Point defects in crystals that contain oxygen compared by change in volume per atom and gap between filled and empty levels

Calculations with PBEsol in the unnamed code provided the change in volume per atom and gap between filled and empty levels of 13 point defects in crystals that contain oxygen, which are summarized in the table below.

```
crystal  crystal structure                      defect  change in volume (%)  gap between filled and empty levels (eV)
Hf2TiO6               C222                      25% Ag               -10.458                                     0.045
SrTiO3    cubic perovskite  Ge-doped, cell of 40 atoms                -0.858                                     1.914
LiTaO3                 R3c                    12.5% Ga                -0.282                                     0.236
BaTiO3                Amm2  Rb-doped, cell of 40 atoms                 0.196                                     0.000
BiVO4               I4_1/a   P-doped, cell of 24 atoms                 0.719                                     1.650
PbO2                  Pbcn   N-doped, cell of 24 atoms                 1.245                                     0.000
YAlO3                  R32  Ge-doped, cell of 40 atoms                 1.571                                     0.170
ZnO              rock salt  Cd-doped, cell of 32 atoms                 2.208                                     0.522
MgO2                  Pa-3  Te-doped, cell of 48 atoms                 3.370                                     0.046
CdSnO3                Pnma                    4.17% Se                 3.798                                     0.245
SiO2              P4_12_12  Pb-doped, cell of 24 atoms                 5.359                                     2.457
ScAlO3                 R3c                    12.5% Pb                 6.039                                     0.173
CaZnO2                P3m1                    16.7% Cl                13.543                                     0.000
```

The change in volume per atom does not follow the gap between filled and empty levels in any evident way for this set of crystals. Of all entries, Hf2TiO6 with 25% Ag shows the smallest change in volume per atom, -10.458 %, and CaZnO2 with 16.7% Cl the largest, 13.543 %. If the table is split into the 3 crystals that contain titanium and the remainder, the mean change in volume per atom is -3.707 % in the first group and 3.757 % in the second.